**Calculated minimum direct gaps of crystals of four elements**

The table lists the minimum direct gaps of 11 crystals of four elements, calculated with LDA in ABINIT 10.8.3. Prior to these calculations, all structures were relaxed with PBEsol. The mean atomic mass is not a result of the calculations but follows directly from the chemical formula.

```
crystal            mean atomic mass (u)  minimum direct gap (eV)
CaZr2PbO6 (Pmm2)                   52.6                     3.53
Mg2GeSnO6 (R3)                     33.6                     3.30
Li3TaNb2O9 (Cm)                    35.4                     3.26
Ca2TiSnO6 (I4/m)                   34.3                     3.13
Ba2TiSnO6 (Fm-3m)                  53.7                     3.00
CaTi2PbO6 (P4mm)                   43.9                     2.74
Ca2AlSbO6 (Fm-3m)                  32.5                     2.62
K3TaNb2O9 (P4mm)                   41.9                     2.32
Ba2ZrTiO6 (Fm-3m)                  51.0                     2.32
SrMgTi2O6 (I-42m)                  30.4                     2.24
TiSnPb2O6 (P4mm)                   67.7                     2.24
```

Mean atomic mass and minimum direct gap do not appear to be related in any clear way here.